Calculations with SevenNet-l3i5+D3(BJ) in SevenNet 0.13.0 gave the change in volume per atom and substitution energy of 11 indium-doped crystals, which are collected in the table below.

```json
[
  {"crystal": "CdPbI4", "crystal structure": "R-3m", "defect": "In-doped, cell of 24 atoms", "change in volume (%)": -1.393, "substitution energy (eV)": 0.36},
  {"crystal": "SnSe2", "crystal structure": "CdI2 type", "defect": "In-doped, cell of 27 atoms", "change in volume (%)": -0.869, "substitution energy (eV)": 0.09},
  {"crystal": "Sb2AsS2", "crystal structure": "C2/m", "defect": "In-doped, cell of 30 atoms", "change in volume (%)": -0.645, "substitution energy (eV)": -0.06},
  {"crystal": "HgCdTe2", "crystal structure": "R3m", "defect": "In-doped, cell of 28 atoms", "change in volume (%)": 0.118, "substitution energy (eV)": -0.33},
  {"crystal": "Cd3Hg3Te4Se2", "crystal structure": "P3m1", "defect": "In-doped, cell of 36 atoms", "change in volume (%)": 0.387, "substitution energy (eV)": 0.19},
  {"crystal": "GeSnO4", "crystal structure": "P-42_1m", "defect": "In-doped, cell of 24 atoms", "change in volume (%)": 1.013, "substitution energy (eV)": 2.02},
  {"crystal": "Si2GeSnO8", "crystal structure": "Cmmm", "defect": "In-doped, cell of 48 atoms", "change in volume (%)": 2.483, "substitution energy (eV)": 1.78},
  {"crystal": "ScAlO3", "crystal structure": "R32", "defect": "In-doped, cell of 40 atoms", "change in volume (%)": 2.598, "substitution energy (eV)": 3.75},
  {"crystal": "ZrHfGe2O8", "crystal structure": "I-4m2", "defect": "In-doped, cell of 36 atoms", "change in volume (%)": 2.835, "substitution energy (eV)": 3.75},
  {"crystal": "La2MgGeO6", "crystal structure": "R-3", "defect": "In-doped, cell of 40 atoms", "change in volume (%)": 3.595, "substitution energy (eV)": 2.79},
  {"crystal": "Si3Ge2SnN8", "crystal structure": "C2", "defect": "In-doped, cell of 28 atoms", "change in volume (%)": 4.880, "substitution energy (eV)": 4.49}
]
```

The table showed a tendency for the substitution energy to be higher in crystals where the change in volume per atom was larger. This tendency did not hold for In-doped HgCdTe2 and In-doped CdPbI4. Although In-doped HgCdTe2 had the larger change in volume per atom (0.118 % against −1.393 %), its substitution energy of −0.33 eV was lower than the 0.36 eV of In-doped CdPbI4. Of the crystals in the table, In-doped Si3Ge2SnN8 had the largest change in volume per atom, at 4.880 %, and In-doped CdPbI4 the smallest, at −1.393 %. Each defect was neutral, and its energy was defined for atoms exchanged with the pure elements.